Here we compare 15 antimony-doped crystals. We calculate their distance to the site's neighbours and change in volume per atom with PET-OMat-S, using UPET 0.3.1.

```
crystal     crystal structure                                                             defect  mean distance to neighbours (Å)  change in volume (%)
Cr2CuSe4               spinel                                         Sb-doped, cell of 28 atoms                            2.671                 5.595
LiFeP                  P4/nmm                                         Sb-doped, cell of 24 atoms                            2.495                 3.911
S                      P3_121                                         Sb-doped, cell of 27 atoms                            2.442                 3.871
MgSnO3                    R-3                                         Sb-doped, cell of 40 atoms                            2.293                 3.064
Si3Ge2SnN8                 Pm                                         Sb-doped, cell of 28 atoms                            2.003                 2.782
Li2CrF6              P4_2/mnm                                         Sb-doped, cell of 36 atoms                            1.921                 2.373
Si5Ge8Sn3                Pmm2                                         Sb-doped, cell of 32 atoms                            2.695                 2.335
LaAu2Si2               I4/mmm  Sb-doped, −1% biaxial strain in the (001) plane, cell of 25 atoms                            2.789                 2.098
Pd2SiGe                  P4mm                                         Sb-doped, cell of 32 atoms                            2.688                 1.817
Si3Ge5Sn3C               P3m1                                         Sb-doped, cell of 36 atoms                            2.704                 1.804
LaAl2Ge2                P-3m1                                         Sb-doped, cell of 30 atoms                            2.760                 1.767
Mo3Ge                   Pm-3n                                         Sb-doped, cell of 32 atoms                            2.829                 1.214
GaAgSe2                 I-42d                                         Sb-doped, cell of 40 atoms                            2.662                 1.028
CdPbTe2                  R-3m                                         Sb-doped, cell of 28 atoms                            3.133                −0.204
PbS2                     Ibam  Sb-doped, +1% biaxial strain in the (100) plane, cell of 24 atoms                            2.988                −0.489
```

We find the largest distance to the site's neighbours for Sb-doped CdPbTe2, at 3.133 Å, and the smallest distance to the site's neighbours for Sb-doped Li2CrF6, at 1.921 Å. The change in volume per atom and the distance to the site's neighbours mostly move in opposite directions in this table. The tendency fails for Sb-doped Cr2CuSe4 against Sb-doped Li2CrF6: the change in volume per atom of Sb-doped Cr2CuSe4 is larger (5.595 % versus 2.373 %), and still its distance to the site's neighbours is larger (2.671 Å versus 1.921 Å). The trend fails for Sb-doped LaAu2Si2 and Sb-doped GaAgSe2 too. Here Sb-doped LaAu2Si2 carries the larger change in volume per atom (2.098 % against 1.028 %), while the distance to the site's neighbours of Sb-doped LaAu2Si2, 2.789 Å, is larger than the 2.662 Å of Sb-doped GaAgSe2. Sb-doped Li2CrF6 and Sb-doped Si5Ge8Sn3 have nearly the same change in volume per atom, 2.373 % and 2.335 %, yet their distance to the site's neighbours differs clearly: 1.921 Å against 2.695 Å.